### Crystals that contain nitrogen compared by formation energy, elastic constant C11 and estimated Vickers hardness

We calculated the formation energy, elastic constant C11 and estimated Vickers hardness for 7 crystals that contain nitrogen with PBE in VASP, and the results are listed below.

| crystal | structure | formation energy (eV/atom) | C11 (GPa) | estimated Vickers hardness (GPa) |
|---|---|---|---|---|
| BN | zinc blende | -1.210 | 780 | 58 |
| AlN | zinc blende | -1.392 | 283 | 18 |
| Si3N4 | P6_3/m | -1.098 | 404 | 18 |
| GaN | zinc blende | -0.462 | 252 | 16 |
| Sn3N4 | Fd-3m | 0.222 | 242 | 14 |
| InN | zinc blende | 0.101 | 159 | 8 |
| Sn3N4 | P6_3/m | 0.322 | 143 | 5 |

The estimated Vickers hardness runs from 5 GPa for Sn3N4 (P6_3/m) up to 58 GPa for BN. There is a tendency here: a higher elastic constant C11 usually goes along with a higher estimated Vickers hardness. For BN 58 GPa, AlN 18 GPa, GaN 16 GPa, InN 8 GPa, where one element moves down its group and the rest stays the same, the estimated Vickers hardness drops from each crystal to the next.